Volume per atom, Debye temperature and band gap of crystals with the cubic perovskite structure that contain fluorine

For 9 crystals with the cubic perovskite structure that contain fluorine, the table gives the volume per atom, Debye temperature and band gap. These are calculated values, obtained with PBEsol in ABINIT.

<table>
<tr><th>crystal</th><th>volume per atom (Å³)</th><th>elastic Debye temperature (K)</th><th>band gap (eV)</th></tr>
<tr><td>LiMgF3</td><td>11.6</td><td>598</td><td>5.87</td></tr>
<tr><td>NaMgF3</td><td>12.0</td><td>568</td><td>5.97</td></tr>
<tr><td>KMgF3</td><td>12.8</td><td>540</td><td>7.08</td></tr>
<tr><td>BaLiF3</td><td>12.4</td><td>425</td><td>6.60</td></tr>
<tr><td>MgAgF3</td><td>12.0</td><td>397</td><td>1.89</td></tr>
<tr><td>KSnF3</td><td>20.1</td><td>242</td><td>1.50</td></tr>
<tr><td>RbSnF3</td><td>20.4</td><td>232</td><td>1.48</td></tr>
<tr><td>CsPbF3</td><td>22.4</td><td>203</td><td>2.62</td></tr>
<tr><td>CsHgF3</td><td>19.2</td><td>202</td><td>0.50</td></tr>
</table>

The Debye temperature ranges from 202 K for CsHgF3 up to 598 K for LiMgF3. The volume per atom and the Debye temperature tend to move in opposite directions: crystals with a larger volume per atom usually have a lower Debye temperature. One exception: KMgF3 has a larger volume per atom than MgAgF3 (12.8 Å³ against 12.0 Å³), while its Debye temperature is higher (540 K against 397 K). Likewise, RbSnF3 has a larger volume per atom than CsHgF3 (20.4 Å³ and 19.2 Å³), while its Debye temperature is higher: 232 K for RbSnF3 and 202 K for CsHgF3. Along LiMgF3 598 K, NaMgF3 568 K, KMgF3 540 K, where a single element moves down its group, the Debye temperature decreases steadily. The 4 crystals that contain magnesium have a mean Debye temperature of 526 K, the others one of 261 K.